# Young's modulus and elastic constant C13 for a set of crystals of three elements

Below are 13 crystals of three elements with their Young's modulus and elastic constant C13. The values come from calculations with r2SCAN+rVV10, run in the unnamed plane-wave code.

```
crystal  structure  Young's modulus (GPa)  C13 (GPa)
Al4Se3S       P3m1                     48        9.4
TiSiS4       P-4m2                     44        9.8
InAgSe2      I-42d                     34       49.4
SiSnS4       P-4m2                     45       13.0
InBO3         R-3c                    205      124.0
W3MoTe8      P-6m2                     75       11.2
Hf2SeS3       P3m1                     64        8.4
AlGa5N6       P3m1                    293       99.7
PtSnS4       P-3m1                     67       18.1
MgSiO3         R3c                    391      123.1
Ca4P2O      I4/mmm                    120       32.3
MgH2O2       P-3m1                    110       16.7
ScInO3         R-3                    205      123.5
```

The elastic constant C13 and the Young's modulus tend to rise together. A higher elastic constant C13 mostly goes with a higher Young's modulus. The tendency does not hold for InAgSe2 and W3MoTe8. The elastic constant C13 of InAgSe2 is higher (49.4 GPa, against 11.2 GPa for W3MoTe8). Its Young's modulus is lower (34 GPa, against 75 GPa). MgSiO3 and ScInO3 have nearly the same elastic constant C13, 123.1 GPa and 123.5 GPa. Their Young's modulus differs clearly: 391 GPa against 205 GPa.